Using VASP at the HSE06 level, we have calculated the electron affinity and band gap of 6 sheets that contain germanium. The results are collected in the table below. Structural relaxation was carried out beforehand at the r2SCAN+rVV10 level.

| crystal | form | electron affinity (eV) | band gap (eV) |
|---|---|---|---|
| Ge2Bi2Se5 | single layer | 4.8 | 1.082 |
| GeBi2Te4 | 2 layers | 4.1 | 1.098 |
| Sc2Ge2Se5 | 2 layers | 4.7 | 1.248 |
| Ge2TeSe | single layer | 3.2 | 1.266 |
| Ge4TeSe3 | 2 layers | 3.4 | 1.499 |
| TiGeO3 | single layer | 3.6 | 2.739 |

In broad terms, the electron affinity tends to be smaller where the band gap is larger. Comparing TiGeO3 with Ge2TeSe illustrates a departure from the trend. With a band gap of 2.739 eV against 1.266 eV, TiGeO3 might be expected to follow the pattern, yet its electron affinity of 3.6 eV is larger than the 3.2 eV found for Ge2TeSe.

Despite an almost identical band gap, at 1.248 eV for Sc2Ge2Se5 and 1.266 eV for Ge2TeSe, the two crystals differ markedly in electron affinity: 4.7 eV against 3.2 eV. Averaged over the 3 crystals that contain tellurium, the electron affinity is 3.6 eV. For the other crystals the mean is 4.4 eV.